### Crystals of space group P4/mmm that contain bromine: elastic constant C12, density and elastic constant C13

The table below lists elastic constant C12, density and elastic constant C13 for 16 crystals of space group P4/mmm that contain bromine, calculated with PET-OMAD-S in UPET.

```
crystal,C12 (GPa),density (g/cm³),C13 (GPa)
LuBi2BrO4,92.74,9.1,31.1
Mg2GePBr3,24.29,4.1,21.3
Tl2IBr,23.62,6.7,5.5
Mg2PbPBr3,18.25,4.8,16.8
Cs2ScCuBr6,17.50,4.6,12.4
SrLi4Se2Br2,17.20,3.2,17.1
Cs2InAuBr6,16.78,5.4,17.7
CsCdIBr2,16.58,5.0,15.4
Tl3I2Br,14.43,7.8,14.3
K2IBr,13.43,3.0,4.1
Rb2AgBiBr6,12.32,4.5,10.0
CsSnBrCl2,9.53,3.8,8.1
Rb3I2Br,5.46,4.2,5.8
K2PtBr4,4.58,4.2,6.2
K3I2Br,4.40,3.5,4.6
CsSnI2Br,3.21,4.5,5.1
```

As a tendency, the crystals whose elastic constant C13 is higher also show a higher elastic constant C12. Compared with Tl2IBr, Tl3I2Br has a higher elastic constant C13, 14.3 GPa against 5.5 GPa. Its elastic constant C12, however, is lower: 14.43 GPa against 23.62 GPa. The elastic constant C12 ranges from 3.21 GPa for CsSnI2Br to 92.74 GPa for LuBi2BrO4.